The shear modulus and longitudinal speed of sound of crystals of three elements

The table lists the shear modulus and longitudinal speed of sound of 13 crystals of three elements, all calculated with PBEsol in VASP 6.6.1.

| crystal | structure | shear modulus (GPa) | longitudinal speed of sound (km/s) |
|---|---|---|---|
| GaAl3N4 | Pm | 116.2 | 9.39 |
| ScAlP2 | P4/mmm | 56.9 | 7.42 |
| Nb6CN2 | P-31m | 128.2 | 7.32 |
| CaZn5O6 | R3 | 34.0 | 5.76 |
| Sr2MgS3 | P-3m1 | 33.5 | 5.46 |
| AlIn2P3 | P3m1 | 35.8 | 5.42 |
| In4P3N | P-43m | 32.6 | 4.82 |
| Ca2LiIn | Heusler | 21.1 | 4.38 |
| InCuSe2 | P3m1 | 18.4 | 3.80 |
| CaAuSb | half-Heusler | 31.5 | 3.69 |
| Cd2HgSe3 | I-4m2 | 14.9 | 3.35 |
| CsRb3Cl4 | Im-3m | 11.4 | 3.11 |
| GaInTe5 | I-4 | 17.1 | 2.66 |

The longitudinal speed of sound and the shear modulus tend to rise together: a higher longitudinal speed of sound usually comes with a higher shear modulus. Compare GaAl3N4 with Nb6CN2: a higher longitudinal speed of sound for GaAl3N4 (9.39 km/s against 7.32 km/s) comes with a lower shear modulus (116.2 GPa against 128.2 GPa).

The highest longitudinal speed of sound belongs to GaAl3N4 (9.39 km/s), the lowest longitudinal speed of sound to GaInTe5 (2.66 km/s). The 3 crystals that contain aluminium have a mean longitudinal speed of sound of 7.41 km/s, the others one of 4.43 km/s.